Calculated substitution energy and distance to the site's neighbours, point defects in crystals that contain arsenic

This table holds substitution energy and distance to the site's neighbours of 11 point defects in crystals that contain arsenic. None of it is measured. I calculated everything with PBEsol in VASP.

```
crystal      crystal structure                      defect  substitution energy (eV)  mean distance to neighbours (Å)
MgGeAs2                  I-42d  Ag-doped, cell of 40 atoms                       1.7                            2.546
Al5GaSb2As4                 Cm  Ge-doped, cell of 24 atoms                       1.4                            2.558
ZrRuAs                   P-62m  Nb-doped, cell of 27 atoms                       1.2                            3.019
Mg3AsP                    Pmm2  Al-doped, cell of 30 atoms                       0.9                            2.493
AlInAs2                  P-4m2  Cd-doped, cell of 32 atoms                       0.8                            2.602
Li2NbAsO6                   R3  Hf-doped, cell of 40 atoms                       0.5                            2.070
NbAsO5                  P4/nmm  Ge-doped, cell of 28 atoms                       0.4                            1.741
AlNi4As3                 P-6m2  Ge-doped, cell of 32 atoms                       0.1                            2.370
SrPd2As2                I4/mmm  Ge-doped, cell of 25 atoms                       0.0                            2.496
Zr2As3Se                  P4mm   S-doped, cell of 24 atoms                      -0.2                            2.770
Sr2Sc2As2C               P-6m2  Ge-doped, cell of 28 atoms                      -1.7                            2.703
```

The substitution energy and the distance to the site's neighbours show no clear connection here. The substitution energy is highest for Ag-doped MgGeAs2, with 1.7 eV, and lowest for Ge-doped Sr2Sc2As2C, with -1.7 eV. Neutral defects only. Each energy is for atoms exchanged with the pure elements.